Computed volume per atom, transverse speed of sound, Young's modulus and bulk modulus of crystals that contain arsenic

For 8 crystals that contain arsenic, the following table gives the volume per atom, transverse speed of sound, Young's modulus and bulk modulus. These values come from calculations with PET-OMAD-S, carried out in UPET 0.3.1.

| crystal | structure | volume per atom (Å³) | transverse speed of sound (km/s) | Young's modulus (GPa) | bulk modulus (GPa) |
|---|---|---|---|---|---|
| B12BiSb2As3P6 | Pm | 13.6 | 4.4 | 239.1 | 135.9 |
| Y4As3P | Pm-3m | 23.4 | 3.0 | 124.1 | 84.6 |
| Al3InSb3As | Pm | 28.7 | 2.4 | 67.8 | 49.9 |
| In3AsP2 | I-4m2 | 26.3 | 2.4 | 75.4 | 61.4 |
| GaIn3As3N | Pm | 23.2 | 2.3 | 78.5 | 66.8 |
| GaIn4As5 | I-4m2 | 27.1 | 2.1 | 66.1 | 53.6 |
| AlGa3Bi2As2 | Cmm2 | 27.0 | 2.0 | 63.6 | 50.0 |
| In5Bi2AsP2 | Cm | 30.3 | 1.8 | 52.2 | 46.8 |

A general trend links the two properties, in that a higher Young's modulus usually comes with a higher bulk modulus. Compare Al3InSb3As with GaIn4As5: Al3InSb3As has the higher Young's modulus, 67.8 GPa against 66.1 GPa, while its bulk modulus of 49.9 GPa is lower than the 53.6 GPa of GaIn4As5. Among the crystals in the table, 5 contain indium. Their mean Young's modulus is 68.0 GPa, whereas the mean for the others is 142.3 GPa. The Young's modulus ranges from 52.2 GPa for In5Bi2AsP2 up to 239.1 GPa for B12BiSb2As3P6, so these two crystals mark the lowest and the highest Young's modulus in the table.